For 16 crystals with the Heusler structure, the table gives the Fermi velocity and density of states near the Fermi level. These values come from calculations with PBE, carried out in CP2K. For the structures themselves we relied on a previous relaxation with PBEsol. Unlike the other columns, the mean atomic mass needs no calculation beyond the chemical formula.

```
crystal  mean Fermi velocity (×10⁵ m/s)  mean atomic mass (u)  DOS within 0.2 eV of the Fermi level (states/eV per atom)
MnCo2Si                            5.33                 50.22                                                       0.29
Ni2OsSi                            2.13                 83.93                                                       1.05
Al2CoRu                            4.79                 53.49                                                       0.50
Co2NiGe                            2.59                 62.30                                                       1.08
CuRh2Sn                            5.02                 97.02                                                       0.41
FeRu2Sn                            3.74                 94.17                                                       0.53
AlCu2Ag                           12.61                 65.49                                                       0.26
VRuGe2                             5.09                 74.32                                                       0.41
Ti2TaW                             4.04                115.13                                                       1.76
AlRu2Mo                            2.52                 81.27                                                       0.90
NiAg2Sn                            6.42                 98.29                                                       0.51
Ni2AuSn                            6.71                108.27                                                       0.53
TaMn2Al                            2.35                 79.45                                                       0.73
MgNi2Sn                            6.47                 65.10                                                       0.50
MnNi2Si                            4.16                 50.10                                                       0.65
MnGaPt2                            6.39                128.71                                                       0.50
```

There is an inverse tendency here: a higher Fermi velocity usually comes with a lower density of states near the Fermi level. The tendency does not always hold. For Ni2AuSn the Fermi velocity is 6.71 ×10⁵ m/s, for CuRh2Sn it is 5.02 ×10⁵ m/s. The density of states near the Fermi level of Ni2AuSn is 0.53 states/eV per atom, which is higher than the 0.41 states/eV per atom of CuRh2Sn. No crystal in the table exceeds Ti2TaW in density of states near the Fermi level, which reaches 1.76 states/eV per atom there, and none falls below AlCu2Ag, at 0.26 states/eV per atom.